Values of minimum optical phonon frequency, shear modulus, elastic constant C11 and transverse speed of sound obtained for crystals of three elements

Calculations with PET-OMat-S in UPET 0.3.1 gave the minimum optical phonon frequency, shear modulus, elastic constant C11 and transverse speed of sound of 14 crystals of three elements, which are collected in the table below.

| crystal | min. optical phonon at Γ (cm⁻¹) | shear modulus (GPa) | C11 (GPa) | transverse speed of sound (km/s) |
|---|---|---|---|---|
| ZrTiN2 (P4/mmm) | 216.36 | 134.68 | 425.9 | 4.6 |
| Zr2VN3 (P-3m1) | 135.28 | 125.19 | 379.6 | 4.3 |
| Ta4NbC5 (R-3m) | 78.20 | 174.83 | 531.1 | 3.7 |
| Li8TaO6 (R-3) | 182.60 | 52.97 | 175.7 | 3.6 |
| CuScO2 (R-3m) | 130.62 | 46.07 | 203.7 | 3.2 |
| BiVO4 (P-4m2) | 114.49 | 81.36 | 313.6 | 3.2 |
| Gd3AlGe (Pm-3m) | 84.26 | 54.56 | 171.6 | 3.0 |
| HfFePd6 (P4/mmm) | 58.04 | 74.56 | 235.5 | 2.5 |
| Cd2SnS3 (P-3m1) | 35.57 | 26.34 | 97.7 | 2.2 |
| TiTaMo (P3m1) | 159.90 | 49.46 | 231.8 | 2.2 |
| SrRhAs (P6_3/mmc) | 58.38 | 25.60 | 131.4 | 2.0 |
| La2Ir2I (P6_3/mmc) | 19.01 | 22.67 | 129.5 | 1.6 |
| FeNiAu2 (P4/mmm) | 76.87 | 35.47 | 196.0 | 1.6 |
| Zr2NiPt (P4/mmm) | 60.42 | 14.97 | 152.4 | 1.2 |

The minimum optical phonon frequency and the transverse speed of sound generally rose together: a higher minimum optical phonon frequency mostly went with a higher transverse speed of sound. Compared with Ta4NbC5, TiTaMo had a higher minimum optical phonon frequency, 159.90 cm⁻¹ against 78.20 cm⁻¹, and yet a lower transverse speed of sound, 2.2 km/s against 3.7 km/s, contrary to the tendency. The crystals Ta4NbC5 and FeNiAu2 had nearly the same minimum optical phonon frequency (78.20 cm⁻¹ and 76.87 cm⁻¹) but clearly different values of transverse speed of sound (3.7 km/s and 1.6 km/s). Of the crystals in the table, ZrTiN2 had the highest minimum optical phonon frequency, at 216.36 cm⁻¹, and La2Ir2I the lowest, at 19.01 cm⁻¹.